Using r2SCAN-L as implemented in VASP 6.6.1, the Fermi velocity and density of states near the Fermi level of 7 crystals that contain cobalt were calculated. The results are shown below. Before these calculations, the structures were relaxed with PBEsol.

| crystal | structure | mean Fermi velocity (×10⁵ m/s) | DOS within 0.2 eV of the Fermi level (states/eV per atom) |
|---|---|---|---|
| CoAg | R-3m | 4.8 | 0.6 |
| FeCoPdPt | Pmmm | 4.4 | 0.5 |
| FeCo2Pd | P4/mmm | 3.8 | 0.8 |
| FeCo2Pt | P4/mmm | 3.7 | 0.8 |
| FeCo2Ni | P4/mmm | 3.7 | 0.8 |
| CoNi2 | P-3m1 | 3.2 | 1.1 |
| CoPdPtRu | Pmmm | 3.2 | 1.2 |

As a rule, though with some exceptions, the crystals with the higher densities of states near the Fermi level have the lower Fermi velocities. CoAg goes against this trend. Its density of states near the Fermi level is higher than that of FeCoPdPt, 0.6 states/eV per atom against 0.5 states/eV per atom. Yet its Fermi velocity is higher, 4.8 ×10⁵ m/s against 4.4 ×10⁵ m/s. The 4 crystals that contain iron have a mean density of states near the Fermi level of 0.7 states/eV per atom, and the others one of 1.0 states/eV per atom. Among these crystals, CoPdPtRu has the highest density of states near the Fermi level, at 1.2 states/eV per atom, and FeCoPdPt the lowest, at 0.5 states/eV per atom.